# Results for films that contain zinc: minimum direct gap and electron affinity

We calculated the minimum direct gap and electron affinity of 10 films that contain zinc with PBE, using VASP 6.6.1. The results are collected in the table. We did not relax the structures again. They had been relaxed earlier with PBEsol.

\begin{tabular}{lrrrr}
\hline
crystal & crystal structure & film & minimum direct gap (eV) & electron affinity (eV) \\
\hline
Sr2ZnWO6(010) & P2\_1/c & 11.2 Å & 2.21 & 3.8 \\
ZnGeP2(110) & I-42d & 5.8 Å & 0.39 & 5.2 \\
MgZn4S5(100) & I-4 & 4.3 Å & 2.34 & 4.1 \\
ZnO(10-10) & wurtzite & 11.2 Å & 0.91 & 4.9 \\
MgZnSe2(11-20) & – & 8 Å, Se at the surface & 2.32 & 3.6 \\
ZnCdSe2(010) & Cm & 6.2 Å & 1.97 & 3.8 \\
ZnCdTeSe(11-20) & P3m1 & 6.4 Å & 1.90 & 3.7 \\
ZnS(110) & zinc blende & 9.5 Å & 2.49 & 3.5 \\
ScZnAlO4(11-20) & R3m & 6.5 Å & 2.65 & 2.7 \\
ZnSiS3(010) & Cc & 16.7 Å & 2.08 & 4.2 \\
\hline
\end{tabular}

On the whole, the electron affinity tended to be smaller where the minimum direct gap was larger. An exception to this was found in MgZn4S5(100) compared with ZnCdTeSe(11-20): 2.34 eV against 1.90 eV for the minimum direct gap, which is larger for MgZn4S5(100), but 4.1 eV against 3.7 eV for the electron affinity, which is larger for MgZn4S5(100). Of the crystals in the table, ScZnAlO4(11-20) had the largest minimum direct gap (2.65 eV) and ZnGeP2(110) the smallest minimum direct gap (0.39 eV).